The bulk modulus, maximum zone-centre phonon frequency without LO shift, lattice parameter a and formation energy shown below were not measured but calculated, with PBEsol in the unnamed plane-wave code, for 9 crystals of space group P31m that contain nitrogen.

```
crystal,bulk modulus (GPa),"max. phonon at Γ, no LO shift (cm⁻¹)",a (Å),formation energy (eV/atom)
Al5GaN6,198.94,719.20,5.41,-1.3229
Al6PN5,171.31,714.84,5.60,-1.2080
AlGa3In2N6,169.11,721.91,5.69,-0.5016
Al6AsN5,166.14,711.62,5.64,-1.1467
In5BN6,157.56,801.56,5.84,-0.0598
In6PN5,118.75,555.54,6.29,0.0216
Sc6AsN5,117.58,618.01,6.35,-1.6256
In6AsN5,114.94,554.39,6.33,0.0435
In6As5N,63.47,479.68,7.20,-0.1108
```

- If we sort the table by bulk modulus, Al5GaN6 comes out on top with 198.94 GPa, and In6As5N sits at the bottom with 63.47 GPa.
- The lattice parameter a and the bulk modulus generally move in opposite directions here: where the lattice parameter a is larger, the bulk modulus is usually lower.
- The comparison of AlGa3In2N6 with Al6AsN5 goes against the trend. Although AlGa3In2N6 has the larger lattice parameter a of the two, 5.69 Å rather than 5.64 Å, its bulk modulus is higher: 169.11 GPa against 166.14 GPa.
- If we separate the crystals that contain aluminium from the others, we find a mean bulk modulus of 176.38 GPa for these 4 and 114.46 GPa for the remaining ones.